# Table of energy above the bulk and band gap for single layers

This entry covers 18 single layers. Their energy above the bulk and band gap come from PBE+D3(BJ) calculations run in VASP.

```
crystal      energy above the bulk (J/m²)  band gap (eV)
MgPbO2                               0.32           2.58
CdI2                                 0.22           2.43
ZnCdP2S6                             0.31           2.22
Ga8Se5S3                             0.29           2.16
ZnAl2P2I2                            0.33           1.54
AlGaO3                               0.70           1.51
AgBiP2Se6                            0.35           1.47
Ga2In2TeSe3                          0.30           1.12
GaIn5Te2Se4                          0.31           1.08
ZrMoTe2Se2                           0.48           0.00
ZnSiS3                               0.44           0.00
PdPtAsI                              0.78           0.00
KYI2F2                               0.79           0.00
HfTaTe2S2                            0.55           0.00
NbFeTe3                              0.55           0.00
Mo3Se4                               0.59           0.00
FeS                                  0.49           0.00
Al2CuS4                              0.80           0.00
```

The energy above the bulk ranges from 0.22 J/m² for CdI2 up to 0.80 J/m² for Al2CuS4. Crystals with a larger band gap mostly have a lower energy above the bulk. AlGaO3 and ZnSiS3 go against this: AlGaO3 has a band gap of 1.51 eV and ZnSiS3 one of 0.00 eV, but the energy above the bulk is 0.70 J/m² for AlGaO3 and 0.44 J/m² for ZnSiS3, so that of AlGaO3 is higher. On average, the energy above the bulk comes to 0.33 J/m² for the 3 crystals that contain phosphorus and to 0.51 J/m² for the remaining ones.